**Table of minimum direct gap, ionisation energy and electron affinity for films that contain oxygen**

The table lists the minimum direct gap, ionisation energy and electron affinity of 17 films that contain oxygen, calculated with HSE06@PBE in GPAW. Crystal structures come from a prior relaxation with PBEsol.

| crystal | crystal structure | film | minimum direct gap (eV) | ionisation energy (eV) | electron affinity (eV) |
|---|---|---|---|---|---|
| SiO2(101) | rutile | 4.5 Å | 7.151 | 8.91 | 1.76 |
| In2Ge2O7(110) | C2/m | 10.5 Å | 3.634 | 8.82 | 5.37 |
| SnO2(0001) | P3_221 | 10.4 Å | 3.344 | 8.70 | 5.36 |
| ZnGeO3(11-20) | R-3 | 7.5 Å | 3.700 | 8.62 | 4.92 |
| LaTaSi2O8(100) | I-4m2 | 10.3 Å | 5.012 | 8.16 | 3.22 |
| Al2O3(11-20) | R3m | 9.1 Å | 5.229 | 8.05 | 2.94 |
| LaNbO4(001) | I4_1/a | 8.6 Å | 5.993 | 8.02 | 2.05 |
| ZrHfO4(100) | I-4m2 | 8.0 Å | 6.253 | 7.97 | 2.05 |
| In2O3(001) | C2/c | 10.6 Å | 2.817 | 7.57 | 4.77 |
| SiGeN2O(001) | P2_1 | 9.6 Å | 4.410 | 7.44 | 3.30 |
| LiAlO2(11-20) | R-3m | 14.0 Å | 5.250 | 7.14 | 1.89 |
| MgO(11-20) | P6_3/mmc | 8.7 Å | 4.613 | 6.57 | 1.96 |
| Ba2YNbO6(110) | Fm-3m | 11.9 Å | 3.960 | 6.39 | 2.43 |
| ZrO2(010) | P2_1/c | 5.2 Å | 3.647 | 4.99 | 1.34 |
| NaLaO2(11-20) | R-3m | 7.3 Å | 3.812 | 4.80 | 1.09 |
| RbNaLi2O2(100) | Pmn2_1 | 6.9 Å | 2.818 | 4.16 | 1.35 |
| CsRbO2(100) | Imm2 | 6.3 Å | 2.149 | 3.24 | 1.10 |

The highest ionisation energy belongs to SiO2(101), the lowest to CsRbO2(100). As a rule, a larger electron affinity goes with a higher ionisation energy in this table. Compare In2O3(001) and SiO2(101): the electron affinity is 4.77 eV against 1.76 eV, the ionisation energy 7.57 eV against 8.91 eV, so In2O3(001) combines a larger electron affinity with an ionisation energy that is lower. Mean ionisation energy: 8.29 eV for the 3 crystals that contain germanium, 6.76 eV for the rest.